### Results for crystals that contain cadmium: elastic constant C12, elastic constant C11, mean nearest-neighbour distance and elastic constant C33

Below are 17 crystals that contain cadmium with their elastic constant C12, elastic constant C11, mean nearest-neighbour distance and elastic constant C33. The values come from calculations with PET-OMAD-S, run in UPET.

| crystal | structure | C12 (GPa) | C11 (GPa) | mean nearest-neighbour distance (Å) | C33 (GPa) |
|---|---|---|---|---|---|
| Ca2CdH6 | I4/mmm | 9 | 105.9 | 2.069 | 65.3 |
| Zn2CdSn3Se3S3 | P31m | 26 | 53.5 | 2.509 | 61.8 |
| Cd3Te2Se | P3m1 | 34 | 66.9 | 2.721 | 69.9 |
| CdSnBiP | R3m | 37 | 77.3 | 2.613 | 59.8 |
| BeCd2Te2Se | P3m1 | 37 | 55.6 | 2.572 | 100.0 |
| CdHg2S3 | I-4m2 | 39 | 85.1 | 2.533 | 68.6 |
| CdPb2Se3 | P-3m1 | 40 | 79.6 | 2.935 | 73.6 |
| CdPbSe2 | R-3m | 41 | 85.0 | 2.884 | 88.6 |
| ZnCd3TeSe3 | P3m1 | 42 | 71.6 | 2.587 | 87.8 |
| MgCdSe2 | P3m1 | 42 | 65.3 | 2.592 | 73.2 |
| CdHgTeS | P3m1 | 43 | 62.4 | 2.610 | 75.2 |
| Zn3CdSe4 | P3m1 | 44 | 87.4 | 2.462 | 113.3 |
| Cd6As3P | R-3m | 50 | 79.7 | 2.682 | 92.1 |
| Zn6CdHgS8 | P3m1 | 53 | 105.3 | 2.350 | 136.8 |
| CdHgS2 | P6_3mc | 54 | 82.2 | 2.530 | 93.2 |
| CdCO3 | R-3c | 97 | 186.0 | 1.492 | 98.8 |
| Mg2CdPt | P6_3/mmc | 103 | 125.4 | 2.691 | 130.4 |

The elastic constant C12 is highest for Mg2CdPt (103 GPa) and lowest for Ca2CdH6 (9 GPa). Where the elastic constant C33 is higher, the elastic constant C12 is mostly higher as well. Not every pair fits. For BeCd2Te2Se the elastic constant C33 is 100.0 GPa, for CdHgTeS it is 75.2 GPa, so BeCd2Te2Se has the higher elastic constant C33. Its elastic constant C12, 37 GPa, is still lower than that of CdHgTeS, 43 GPa. Zn3CdSe4 and CdHgS2 break the tendency too. Zn3CdSe4 has the higher elastic constant C33, 113.3 GPa against 93.2 GPa. Yet its elastic constant C12 is lower: 44 GPa against 54 GPa. The elastic constant C33 of BeCd2Te2Se (100.0 GPa) is close to that of CdCO3 (98.8 GPa). The elastic constant C12, though, is 37 GPa for BeCd2Te2Se and 97 GPa for CdCO3.